For 11 crystals of space group Cmmm that contain oxygen, the lattice parameter a, minimum direct gap and formation energy were calculated with revPBE, using SIESTA, and the results are collected in the following table.

```
crystal     a (Å)  minimum direct gap (eV)  formation energy (eV/atom)
Ti2SnPb3O9   5.73                     2.45                     -1.8720
TiSiO4       6.32                     1.04                     -2.6080
TiGeO4       6.54                     1.09                     -2.2167
BaTi3Pb2O9   5.68                     1.87                     -2.5162
BaSr2Ti3O9   5.65                     2.00                     -3.1150
HfTi2Pb3O9   5.74                     2.20                     -2.3035
BaCa2Ti3O9   5.61                     2.04                     -3.0601
HfSiO4       6.39                     1.75                     -2.7124
ZrGeO4       6.65                     1.05                     -2.2475
ZrTi2Pb3O9   5.75                     2.18                     -2.2827
ZrSiO4       6.43                     1.31                     -2.6514
```

Crystals with a larger lattice parameter a tend, on the whole, to have a smaller minimum direct gap. One departure concerns Ti2SnPb3O9 and BaCa2Ti3O9. With a lattice parameter a of 5.73 Å, Ti2SnPb3O9 exceeds BaCa2Ti3O9 (5.61 Å), while its minimum direct gap, at 2.45 eV, is larger than that of BaCa2Ti3O9, at 2.04 eV. Another such case is that of HfTi2Pb3O9 and BaSr2Ti3O9. The lattice parameter a of HfTi2Pb3O9, 5.74 Å, is larger than that of BaSr2Ti3O9, 5.65 Å, whereas the minimum direct gap of HfTi2Pb3O9 (2.20 eV) is larger than that of BaSr2Ti3O9 (2.00 eV). The series TiSiO4 6.32 Å, ZrSiO4 6.43 Å, HfSiO4 6.39 Å, in which one element descends its group, shows a lattice parameter a that changes direction along the way. The lattice parameter a ranges from 5.61 Å for BaCa2Ti3O9 to 6.65 Å for ZrGeO4.